# Shear modulus, mean nearest-neighbour distance and elastic constant C44 across a set of crystals of four elements

The table below lists the shear modulus, mean nearest-neighbour distance and elastic constant C44 of 10 crystals of four elements. All values were calculated with r2SCAN+rVV10 in the unnamed code.

| crystal | shear modulus (GPa) | mean nearest-neighbour distance (Å) | C44 (GPa) |
|---|---|---|---|
| Sr2ZrTiO6 (P4/mmm) | 110.02 | 2.14 | 97 |
| InGe2BiS5 (P3m1) | 16.01 | 2.60 | 16 |
| AlGaPN (P3m1) | 57.42 | 2.03 | 54 |
| Ca2ZrTiO6 (P4/mmm) | 102.23 | 2.12 | 82 |
| InGe2SbS5 (P3m1) | 18.78 | 2.58 | 19 |
| ZnGe2SnO5 (P3m1) | 16.98 | 2.00 | 5 |
| Mg2ZrTiO6 (P4/mmm) | 82.76 | 2.10 | 58 |
| Bi5SbTe3Se3 (P3m1) | 20.59 | 3.01 | 24 |
| WMoTe2S2 (P-6m2) | 33.84 | 2.57 | 17 |
| ZrWTe2S2 (P-6m2) | 8.75 | 2.69 | 14 |

The shear modulus spans a range from 8.75 GPa for ZrWTe2S2 up to 110.02 GPa for Sr2ZrTiO6. These are the lowest and highest values in the table. The shear modulus and the elastic constant C44 tend to go together here. In most cases, a crystal whose shear modulus is higher also has an elastic constant C44 that is higher, although there can be exceptions. We can see an exception when we compare ZnGe2SnO5 with InGe2BiS5. ZnGe2SnO5 has the higher shear modulus (16.98 GPa against 16.01 GPa), and yet its elastic constant C44 of 5 GPa is lower than the 16 GPa of InGe2BiS5. It helps to compare groups. Among the 3 crystals that contain titanium, the shear modulus averages 98.34 GPa, whereas the remaining crystals average 24.62 GPa. A simple series shows a clear trend. In Mg2ZrTiO6 82.76 GPa, Ca2ZrTiO6 102.23 GPa, Sr2ZrTiO6 110.02 GPa, one element is replaced by the next one down its group, and each replacement raises the shear modulus.